Band gaps for a set of crystals that contain mercury

The table below gives band gaps for 9 crystals that contain mercury, calculated with HSE06 using Quantum ESPRESSO 7.5. The crystal structures were relaxed beforehand with a different method, r2SCAN. The mean atomic mass is included for reference. It follows from the formula and involves no calculation of the crystal.

| crystal | structure | band gap (eV) | mean atomic mass (u) |
|---|---|---|---|
| ZnCd2HgS4 | P1 | 1.65 | 77.4 |
| CaZnHgS3 | P3m1 | 1.63 | 67.0 |
| HgS | zinc blende | 0.21 | 116.3 |
| HgS | wurtzite | 0.29 | 116.3 |
| Zn3HgS4 | P-43m | 2.25 | 65.6 |
| CaHgF4 | P4/nmm | 3.79 | 52.8 |
| CaHgF4 | P4/mmm | 4.22 | 52.8 |
| ZnCd2HgS4 | Pm | 1.62 | 77.4 |
| HgF2 | fluorite | 2.63 | 79.5 |

CaHgF4 (P4/mmm) has the largest band gap in the table, at 4.22 eV. The smallest band gap belongs to HgS (zinc blende), at 0.21 eV. As a rule, the mean atomic mass is lower where the band gap is larger. This is a tendency, not a strict law. HgF2 and CaZnHgS3 are an example where the tendency fails: the band gap of HgF2 is larger (2.63 eV against 1.63 eV), and still its mean atomic mass, 79.5 u, is higher than the 67.0 u found for CaZnHgS3. The mean band gap is 1.27 eV among the 6 crystals that contain sulfur and 3.55 eV among the others.